Longitudinal speed of sound, estimated Vickers hardness and bulk modulus of crystals of space group P-43m

For 7 crystals of space group P-43m, we calculated the longitudinal speed of sound, estimated Vickers hardness and bulk modulus using PET-OMat-S as implemented in UPET, and the results are collected here.

```
crystal   longitudinal speed of sound (km/s)  estimated Vickers hardness (GPa)  bulk modulus (GPa)
Ga3InSb4                                3.76                              3.74               42.40
Ga3InAs4                                4.42                              4.85               57.12
Si3Ge4Sn                                5.30                              6.59               62.96
Ga3InP4                                 5.45                              6.28               68.90
Si4Ge3Sn                                5.66                              6.92               66.26
Al4P3N                                  8.26                              8.23               98.88
Si5C3                                  10.57                             18.57              158.67
```

The longitudinal speed of sound and the bulk modulus broadly rise together: where the longitudinal speed of sound is higher, the bulk modulus is mostly higher. An exception appears for Si4Ge3Sn and Ga3InP4, where Si4Ge3Sn has the higher longitudinal speed of sound (5.66 km/s against 5.45 km/s) but a lower bulk modulus (66.26 GPa against 68.90 GPa). For the 3 crystals that contain indium, the longitudinal speed of sound averages 4.54 km/s. The other crystals average 7.45 km/s. The series Ga3InP4 5.45 km/s, Ga3InAs4 4.42 km/s, Ga3InSb4 3.76 km/s shows a longitudinal speed of sound that decreases at every step down the group. Si5C3 shows the highest longitudinal speed of sound in the table, at 10.57 km/s, while Ga3InSb4 shows the lowest, at 3.76 km/s.